# Table of basal-plane lattice thermal conductivity at 300 K and Young's modulus for crystals of space group P3m1

For 15 crystals of space group P3m1, basal-plane lattice thermal conductivity at 300 K and Young's modulus were computed with PBEsol, using VASP, and are collected below.

| crystal | basal-plane lattice thermal conductivity at 300 K (W/(m K)) | Young's modulus (GPa) |
|---|---|---|
| MgCdTe2 | 4.7 | 33.35 |
| Cd2HgSe3 | 2.4 | 40.23 |
| MgCd2Se3 | 5.6 | 41.39 |
| ZnCd2Te3 | 4.8 | 43.57 |
| MgCdS2 | 13.3 | 47.24 |
| MgBeSe2 | 16.7 | 61.37 |
| Zn2TeS | 10.1 | 70.22 |
| MgZn2S3 | 18.3 | 71.14 |
| AlIn3P4 | 34.0 | 88.08 |
| GaInP2 | 42.7 | 100.20 |
| ScCuS2 | 5.8 | 106.88 |
| MgZn2O3 | 38.1 | 114.73 |
| InBSbP | 37.9 | 118.16 |
| Sc2InN3 | 58.2 | 124.40 |
| YScGaN3 | 5.9 | 212.06 |

Looking down the basal-plane lattice thermal conductivity at 300 K column, the values run from 2.4 W/(m K) for Cd2HgSe3 to 58.2 W/(m K) for Sc2InN3. Crystals with a higher Young's modulus tend to have a higher basal-plane lattice thermal conductivity at 300 K as well, though not in every case. Compared with AlIn3P4, YScGaN3 has a higher Young's modulus, 212.06 GPa against 88.08 GPa, and nevertheless a lower basal-plane lattice thermal conductivity at 300 K, 5.9 W/(m K) against 34.0 W/(m K). Also off the trend are ScCuS2 and MgBeSe2. The Young's modulus of ScCuS2 is higher (106.88 GPa against 61.37 GPa), while its basal-plane lattice thermal conductivity at 300 K is lower than that of MgBeSe2 (5.8 W/(m K) against 16.7 W/(m K)). The 4 crystals that contain indium have a mean basal-plane lattice thermal conductivity at 300 K of 43.2 W/(m K), against 11.4 W/(m K) for the rest.